Results for crystals of two elements: volume per atom, maximum zone-centre phonon frequency without LO shift and minimum optical phonon frequency

Each of the 10 crystals of two elements in the table was calculated with vdW-DF3-opt2 in Quantum ESPRESSO 7.5, and the columns give the resulting volume per atom, maximum zone-centre phonon frequency without LO shift and minimum optical phonon frequency.

```
crystal   structure  volume per atom (Å³)  max. phonon at Γ, no LO shift (cm⁻¹)  min. optical phonon at Γ (cm⁻¹)
BN             Fmm2                 8.906                                  1351                            740.4
MgB2         P6/mmm                 9.519                                   684                            334.9
MoB            Cmcm                10.286                                   684                            197.9
NbN         WC type                10.818                                   540                            517.9
Zr3C2         P-3m1                15.457                                   566                            122.7
NbAs         I4_1md                17.412                                   266                            147.1
SiS2      CdI2 type                18.143                                   560                            229.8
Ag3Hg    Cu3Au type                18.212                                   147                             82.2
Y4O           Pm-3m                23.555                                   273                            142.2
InSe          P-6m2                29.633                                   219                             18.8
```

As a tendency, volume per atom and maximum zone-centre phonon frequency without LO shift move in opposite directions across these crystals. Zr3C2 has a larger volume per atom than NbN (15.457 Å³ against 10.818 Å³), yet its maximum zone-centre phonon frequency without LO shift is higher: 566 cm⁻¹ against 540 cm⁻¹. A mean maximum zone-centre phonon frequency without LO shift of 906 cm⁻¹ holds for the 3 crystals that contain boron, and a mean of 367 cm⁻¹ for all others. The highest maximum zone-centre phonon frequency without LO shift in the table belongs to BN (1351 cm⁻¹), the lowest to Ag3Hg (147 cm⁻¹).